### Comparison of crystals of space group I4mm by density, mean nearest-neighbour distance and minimum direct gap

Runs with LDA in CP2K give the density, mean nearest-neighbour distance and minimum direct gap of 9 crystals of space group I4mm shown below. Unlike the other values, the mean atomic mass follows directly from the formula.

| crystal | mean atomic mass (u) | density (g/cm³) | mean nearest-neighbour distance (Å) | minimum direct gap (eV) |
|---|---|---|---|---|
| YAlInN3 | 45 | 6.400 | 2.08 | 0.9 |
| LaMgScO4 | 39 | 5.442 | 1.96 | 2.8 |
| YScInN3 | 48 | 6.448 | 2.24 | 0.5 |
| YScAlN3 | 34 | 4.939 | 2.04 | 0.3 |
| ZrTiGe2O6 | 38 | 4.992 | 1.94 | 2.4 |
| KNa2CuO2 | 30 | 3.161 | 2.07 | 2.2 |
| MgSnPb3S5 | 92 | 6.637 | 2.69 | 0.2 |
| ZrTiPb2O6 | 65 | 8.330 | 2.03 | 2.5 |
| YScGaN3 | 41 | 5.789 | 2.11 | 0.5 |

Of all entries, MgSnPb3S5 shows the smallest minimum direct gap, 0.2 eV, and LaMgScO4 the largest minimum direct gap, 2.8 eV. As a rule, where the mean nearest-neighbour distance is larger, the minimum direct gap is smaller. Not every pair follows the rule. The mean nearest-neighbour distance of YAlInN3 is larger than that of YScAlN3, 2.08 Å against 2.04 Å, yet its minimum direct gap, 0.9 eV, is larger than that of YScAlN3, 0.3 eV. Splitting the table gives a mean minimum direct gap of 2.5 eV for the 4 crystals that contain oxygen and 0.5 eV for the rest. With almost equal mean nearest-neighbour distances (2.04 Å and 2.07 Å), YScAlN3 and KNa2CuO2 still differ clearly in minimum direct gap: 0.3 eV against 2.2 eV. With LDA, calculated volumes are usually a little too small, which makes the densities a little too high.